Below you'll find density of states near the Fermi level and substitution energy for 10 bismuth-doped crystals that contain silicon. These are calculated values. I used VASP with r2SCAN.

```
crystal     crystal structure                      defect  DOS within 0.4 eV of the Fermi level (states/eV per atom)  substitution energy (eV)
W2Mo3Si3                 Ibam  Bi-doped, cell of 32 atoms                                                       0.58                     5.902
WMoSi4C6                 P3m1  Bi-doped, cell of 48 atoms                                                       0.32                     4.941
WSi2                   I4/mmm  Bi-doped, cell of 48 atoms                                                       0.12                     4.627
Si5C3                      Pm  Bi-doped, cell of 32 atoms                                                       0.16                     4.215
Pd2Si            antifluorite  Bi-doped, cell of 24 atoms                                                       0.50                     2.360
NbSiAs                 P4/nmm  Bi-doped, cell of 24 atoms                                                       0.23                     1.801
Si7Ge                      R3  Bi-doped, cell of 32 atoms                                                       0.16                     1.244
SiSn2C                  P-4m2  Bi-doped, cell of 32 atoms                                                       0.13                     1.146
Si4GeSn2C5                 Pm  Bi-doped, cell of 24 atoms                                                       0.13                     0.877
Si2Ge2SnC                  Cm  Bi-doped, cell of 36 atoms                                                       0.11                     0.178
```

There is a rough trend. A higher substitution energy mostly comes with a higher density of states near the Fermi level. It doesn't hold for every pair. Bi-doped WSi2 has a substitution energy of 4.627 eV and Bi-doped Si7Ge one of 1.244 eV. Still, the density of states near the Fermi level of Bi-doped WSi2 (0.12 states/eV per atom) is lower than that of Bi-doped Si7Ge (0.16 states/eV per atom).

The mean density of states near the Fermi level is 0.12 states/eV per atom for the 3 crystals that contain tin. For all others it is 0.30 states/eV per atom. Bi-doped Si2Ge2SnC has the lowest density of states near the Fermi level here, 0.11 states/eV per atom. At the other end is Bi-doped W2Mo3Si3, with 0.58 states/eV per atom.

The energies are for neutral defects, with atoms exchanged with the pure elements.